**Computed defect formation energy, outward shift of the neighbours and maximum shift of a host atom for a set of point defects in crystals that contain aluminium**

Calculations with PET-MAD-S 1.6 in UPET 0.3.1 supply the defect formation energy, outward shift of the neighbours and maximum shift of a host atom of the 10 point defects in crystals that contain aluminium shown below.

```
crystal     crystal structure                                                             defect  defect formation energy (eV)  mean outward shift of neighbours (Å)  max. shift of a host atom (Å)
Al6Cu5Rh                 Pmmm  Rh-on-Cu antisite (next to 8 Al, 5 Cu and 1 Rh), cell of 24 atoms                        -2.103                                   0.0                          0.054
Al2CuRh                P4/mmm                                Rh-on-Cu antisite, cell of 32 atoms                        -1.941                                   0.0                          0.064
AlInSbAs                  R3m                                In-on-Al antisite, cell of 28 atoms                         0.059                                   0.1                          0.158
AlGaCu2Se4                I-4                         Cu vacancy (site 1 of 2), cell of 39 atoms                         0.120                                  -0.1                          0.086
Al2Ga2AsN3               P3m1                                Al-on-As antisite, cell of 32 atoms                         0.546                                   0.0                          0.180
Ti2Al9W                P4/mmm                         Al vacancy (site 1 of 4), cell of 23 atoms                         0.863                                   0.0                          0.071
Zr6AlSn                  Pm-3                                       Zr vacancy, cell of 31 atoms                         2.149                                   0.0                          0.303
AlGa3As2P2                R3m          P-on-Ga antisite (next to 3 As and 1 P), cell of 32 atoms                         2.295                                   0.0                          0.082
GaAlSb2                  P3m1                                       Ga vacancy, cell of 35 atoms                         2.626                                  -0.3                          0.262
Al2InPN2                 P3m1                N vacancy (next to 3 Al and 1 In), cell of 23 atoms                         3.231                                   0.1                          0.354
```

Of the crystals in the table, the N vacancy in Al2InPN2 has the largest maximum shift of a host atom, at 0.354 Å, and the Rh-on-Cu antisite in Al6Cu5Rh the smallest, at 0.054 Å. Taken as a whole, the table shows a higher defect formation energy for crystals whose maximum shift of a host atom is larger. An exception is found in the In-on-Al antisite in AlInSbAs and the Al vacancy in Ti2Al9W. The maximum shift of a host atom of the In-on-Al antisite in AlInSbAs is larger (0.158 Å against 0.071 Å), but its defect formation energy, at 0.059 eV, is lower than that of the Al vacancy in Ti2Al9W, at 0.863 eV. An additional case of this kind is given by the Al-on-As antisite in Al2Ga2AsN3 and the P-on-Ga antisite in AlGa3As2P2, for which the larger maximum shift of a host atom belongs to the Al-on-As antisite in Al2Ga2AsN3 (0.180 Å, compared with 0.082 Å for the P-on-Ga antisite in AlGa3As2P2), whereas the defect formation energy of the Al-on-As antisite in Al2Ga2AsN3 is lower (0.546 eV, compared with 2.295 eV). The defects are neutral, and their energies refer to atoms exchanged with the pure elements.